For 10 crystals that contain hafnium, formation energy, mean nearest-neighbour distance and net spin moment per atom were calculated with PBEsol in VASP 6.6.1 and are given in the table.

| crystal | formation energy (eV/atom) | mean nearest-neighbour distance (Å) | net moment per atom (μB) |
|---|---|---|---|
| Zr4Hf2TiNbO16 (Imm2) | -3.3501 | 2.0359 | 0.01 |
| Hf2TiNbO8 (Cmm2) | -3.2364 | 2.0068 | 0.08 |
| ZrHfTiMoO8 (P2) | -2.9675 | 1.9857 | 0.16 |
| KEuHfWO6 (F-43m) | -2.8212 | 2.1401 | 0.69 |
| Hf2MoGeO8 (Pmm2) | -2.5744 | 2.0061 | 0.14 |
| ZrHf2VN4 (Cmmm) | -1.7469 | 2.1888 | 0.12 |
| Zr3HfCr2N6 (P-62m) | -1.2937 | 2.1465 | 0.19 |
| Hf2Cr3CN4 (R-3m) | -0.8567 | 2.1241 | 0.71 |
| Hf3Co3SiGe2 (P-6) | -0.7567 | 2.4884 | 0.03 |
| CaHfNi10 (P6/mmm) | -0.1898 | 2.4303 | 0.21 |

In most pairs of crystals, the one with the larger mean nearest-neighbour distance also had the higher formation energy. Zr4Hf2TiNbO16 and ZrHfTiMoO8 did not fit the tendency. Zr4Hf2TiNbO16 had the larger mean nearest-neighbour distance, 2.0359 Å against 1.9857 Å, and still the lower formation energy, -3.3501 eV/atom against -2.9675 eV/atom. A further case was recorded for ZrHf2VN4 and Hf2Cr3CN4. Of the two, ZrHf2VN4 had the larger mean nearest-neighbour distance, at 2.1888 Å against 2.1241 Å. Its formation energy, however, was lower: -1.7469 eV/atom for ZrHf2VN4 against -0.8567 eV/atom for Hf2Cr3CN4. The largest mean nearest-neighbour distance was found for Hf3Co3SiGe2, at 2.4884 Å. The smallest mean nearest-neighbour distance was that of ZrHfTiMoO8, at 1.9857 Å.